# Volume per atom, density of states near the Fermi level and formation energy across a set of crystals that contain lead

These 19 crystals that contain lead are listed with their volume per atom, density of states near the Fermi level and formation energy, which we calculated with PBEsol in SIESTA.

```
crystal             volume per atom (Å³)  DOS within 0.2 eV of the Fermi level (states/eV per atom)  formation energy (eV/atom)
GePb4C3 (Cm)                        20.3                                                       0.34                       0.825
Ge4Sn2Pb3C (R3m)                    28.4                                                       0.18                       0.482
CuPbH4 (P4/mmm)                      9.6                                                       0.20                       0.400
Si3Pb (P-4m2)                       24.5                                                       0.07                       0.309
Ge5SnPb4 (I-4m2)                    31.7                                                       0.17                       0.226
Ge3Pb (P-6m2)                       27.8                                                       0.15                       0.187
Ge2SnPb (R3m)                       30.7                                                       0.10                       0.160
Au2PbAsP (Amm2)                     22.4                                                       0.33                       0.054
AuSn2Pb2 (Aea2)                     27.0                                                       0.46                      -0.054
ScAuPb2 (Heusler)                   23.3                                                       0.83                      -0.069
CaMg2Pb (P4/mmm)                    27.3                                                       0.55                      -0.150
LiPb (WC type)                      23.3                                                       0.35                      -0.232
CaPb2Bi2 (P-3m1)                    35.3                                                       0.42                      -0.239
KPbSb (P4/nmm)                      38.0                                                       0.36                      -0.278
MoPbS4 (Cmmm)                       23.8                                                       0.57                      -0.308
CuPbSO (Pmmm)                       17.5                                                       0.39                      -0.349
Li4PbP2 (R-3m)                      19.2                                                       0.32                      -0.361
ZnPb2TeSe2 (Immm)                   26.8                                                       0.08                      -0.400
LaPb3 (Cu3Au type)                  29.6                                                       0.65                      -0.464
```

Looking at volume per atom, the range runs from 9.6 Å³ for CuPbH4 up to 38.0 Å³ for KPbSb. There is no clear pattern between formation energy and volume per atom across these crystals.